## Table of shear modulus, bulk modulus and density for crystals of space group R-3m

This table holds calculated shear modulus, bulk modulus and density for 9 crystals of space group R-3m. I ran the calculations in UPET 0.3.1 at the PET-OMat-S level.

| crystal | shear modulus (GPa) | bulk modulus (GPa) | density (g/cm³) |
|---|---|---|---|
| Ta2Mo3 | 88.58 | 230.34 | 13.0 |
| Ni2Cu2Ir | 88.25 | 191.76 | 11.9 |
| CdNiO2 | 64.47 | 156.54 | 7.4 |
| GaP | 46.75 | 66.92 | 4.0 |
| LiTiS2 | 39.96 | 62.87 | 3.1 |
| Sc4Te3 | 26.38 | 58.39 | 5.1 |
| Pb2SeS | 24.32 | 48.13 | 7.6 |
| Fe2PI | 42.46 | 41.50 | 6.9 |
| SiSn4 | 22.96 | 38.73 | 5.0 |

As a rule, the bulk modulus and the shear modulus rise together in this table, though not in every case. One deviation concerns Sc4Te3 and Fe2PI: with 58.39 GPa against 41.50 GPa, Sc4Te3 has the higher bulk modulus, yet its shear modulus, 26.38 GPa, is lower than the 42.46 GPa of Fe2PI.